# Crystals that contain sulfur: elastic constant C11, elastic constant C12 and mean nearest-neighbour distance

Values of elastic constant C11, elastic constant C12 and mean nearest-neighbour distance for 13 crystals that contain sulfur. They were calculated in MACE 0.3.16 with MACE-MPA-0.

```
crystal    structure  C11 (GPa)  C12 (GPa)  mean nearest-neighbour distance (Å)
Mg2TiGeS6         R3      99.97       63.8                                 2.38
Zn4PbS5        I-4m2      92.87       24.7                                 2.41
Na6S5O            P3      47.99       23.2                                 2.29
ZrHgS3          R-3c     121.59       64.0                                 2.52
GaInAg2S4      I-42m      66.46       49.0                                 2.41
Li2ZnSnS4        I-4      53.52       25.7                                 2.39
BaCa2PbS      P4/mmm      60.88       15.6                                 3.01
Zn5Hg3S8        P3m1      89.66       46.2                                 2.40
Mg6TeS5         P3m1      70.12       39.1                                 2.50
BaRuSO2       P4/mmm     162.02      165.2                                 2.32
Na2SO           P31m      58.80       26.6                                 2.05
AlPS4            I-4      46.27        1.6                                 2.11
MgPbS2          P3m1      52.85       27.3                                 2.58
```

The mean nearest-neighbour distance does not follow the elastic constant C11 in any clear way in these data.